**Calculated shear modulus and lattice parameter a for crystals of the Cu3Au type**

The table lists shear modulus and lattice parameter a for 11 crystals of the Cu3Au type, calculated with PBE in VASP.

| crystal | shear modulus (GPa) | a (Å) |
|---|---|---|
| Mn3Pt | 174.05 | 3.64 |
| PdIr3 | 140.47 | 3.89 |
| ScPt3 | 93.53 | 4.01 |
| CuPt3 | 75.85 | 3.89 |
| InPt3 | 64.49 | 4.05 |
| Cu3Ge | 41.00 | 3.73 |
| ScZr3 | 35.26 | 4.53 |
| LaIn3 | 27.91 | 4.79 |
| YIn3 | 25.18 | 4.65 |
| ScIn3 | 21.48 | 4.54 |
| Mg3In | 18.75 | 4.50 |

As a rule, the entries with higher shear moduli show smaller lattice parameters a. Counterexample: ScPt3, shear modulus 93.53 GPa, lattice parameter a 4.01 Å, against Cu3Ge, shear modulus 41.00 GPa, lattice parameter a 3.73 Å. The shear modulus is higher for ScPt3, the lattice parameter a larger.

Of all entries, Mn3Pt reaches the highest shear modulus (174.05 GPa), while Mg3In has the lowest (18.75 GPa). ScIn3 21.48 GPa, YIn3 25.18 GPa, LaIn3 27.91 GPa. The shear modulus increases at every step down the group. 5 entries contain indium. Their shear modulus averages 31.56 GPa, compared with 93.36 GPa for the others.